# Calculated band gap, volume per atom and density for crystals that contain gallium

The table lists the band gap, volume per atom and density of 12 crystals that contain gallium, calculated with PW91 in GPAW 26.7.0.

| crystal | structure | band gap (eV) | volume per atom (Å³) | density (g/cm³) |
|---|---|---|---|---|
| AlGaAsP | I2_12_12_1 | 1.30 | 22.3 | 3.770 |
| GaAlN2 | R3m | 2.47 | 11.4 | 4.544 |
| GaAlN2 | P3m1 | 2.64 | 11.4 | 4.546 |
| Ga4As3P | P3m1 | 0.37 | 23.2 | 4.785 |
| GaBAs2 | P3m1 | 0.00 | 18.7 | 5.113 |
| Ga2SbAs | Pmc2_1 | 0.00 | 26.8 | 5.208 |
| Ga6As5N | P31m | 0.00 | 21.4 | 5.212 |
| GaIn3BiAs3 | Amm2 | 0.00 | 30.4 | 5.794 |
| YGaO3 | R-3c | 3.57 | 11.4 | 6.005 |
| GaInO3 | R3c | 1.48 | 11.5 | 6.732 |
| Lu2Ga8Cu | P4/mmm | 0.00 | 18.3 | 8.016 |
| Lu2Ga8Co | P4/mmm | 0.00 | 17.6 | 8.273 |

For YGaO3 and GaInO3, the volume per atom barely differs (11.4 Å³, 11.5 Å³), while the band gap does (3.57 eV, 1.48 eV). Across the table, volume per atom and band gap mostly move in opposite directions, a larger volume per atom usually meaning a smaller band gap. Compare AlGaAsP and Lu2Ga8Co: AlGaAsP has the larger volume per atom, 22.3 Å³ against 17.6 Å³, yet its band gap of 1.30 eV is larger than the 0.00 eV found for Lu2Ga8Co. Taken as a group, the 6 crystals that contain arsenic have a mean volume per atom of 23.8 Å³, while the others have one of 13.6 Å³.